For 6 crystals that contain silver, the product of resistivity and mean free path, mean nearest-neighbour distance and Drude plasma energy given here were obtained from PBEsol calculations carried out with GPAW 26.7.0.

```
crystal  structure  resistivity × mean free path (×10⁻¹⁶ Ω m²)  mean nearest-neighbour distance (Å)  Drude plasma energy (eV)
AgAu          Pmma                                        10.0                                 2.85                     7.986
Al4Ag         I4/m                                         7.2                                 2.82                     9.456
Li2AgSn      F-43m                                        12.0                                 2.81                     6.579
GaAg3        P-3m1                                         8.9                                 2.80                     8.192
Li2Ag       P6/mmm                                        10.2                                 2.63                     6.514
Cu2AgRh       P3m1                                         8.1                                 2.57                     6.319
```

The Drude plasma energy and the mean nearest-neighbour distance tend to rise together: where the Drude plasma energy is higher, the mean nearest-neighbour distance is mostly larger too. Al4Ag and AgAu go against this: Al4Ag has the higher Drude plasma energy of the two (9.456 eV against 7.986 eV), yet its mean nearest-neighbour distance is smaller (2.82 Å against 2.85 Å). The mean nearest-neighbour distance is largest for AgAu, at 2.85 Å, and smallest for Cu2AgRh, at 2.57 Å.